# Computed volume per atom and formation energy, crystals that contain magnesium

For 13 crystals that contain magnesium, the table shows volume per atom and formation energy. These are results of MACE-MPA-0 calculations run in MACE.

| crystal | structure | volume per atom (Å³) | formation energy (eV/atom) |
|---|---|---|---|
| BaMgZrHfO6 | I-4 | 13.63 | -3.200 |
| Mg4SiGeO8 | F-43m | 10.14 | -2.685 |
| Mg5CdO6 | Cmmm | 10.48 | -2.478 |
| Mg3Zn5O8 | Cm | 12.89 | -1.997 |
| MgZn2O3 | Imm2 | 12.32 | -1.966 |
| Mg2Zn2CdO5 | Cm | 13.11 | -1.949 |
| MgSb2O6 | P4_2/mnm | 11.54 | -1.932 |
| Mg3ZnS4 | P-43m | 22.44 | -1.262 |
| Mg3Pb2As2O2 | I4/mmm | 19.09 | -1.001 |
| Mg3ZnTe4 | Cm | 33.45 | -0.795 |
| Mg2Hg4SeS5 | P3m1 | 26.45 | -0.542 |
| MgZn2Cd2Te5 | C2/m | 26.71 | -0.350 |
| SrMg2 | P6_3/mmc | 31.49 | -0.100 |

At the top of the range in formation energy stands SrMg2, with -0.100 eV/atom. At the bottom stands BaMgZrHfO6, with -3.200 eV/atom. The volume per atom and the formation energy broadly rise together in this table. BaMgZrHfO6 and MgSb2O6 are an exception. The volume per atom of BaMgZrHfO6, 13.63 Å³, exceeds that of MgSb2O6, 11.54 Å³, yet the formation energy of BaMgZrHfO6 is lower: -3.200 eV/atom against -1.932 eV/atom.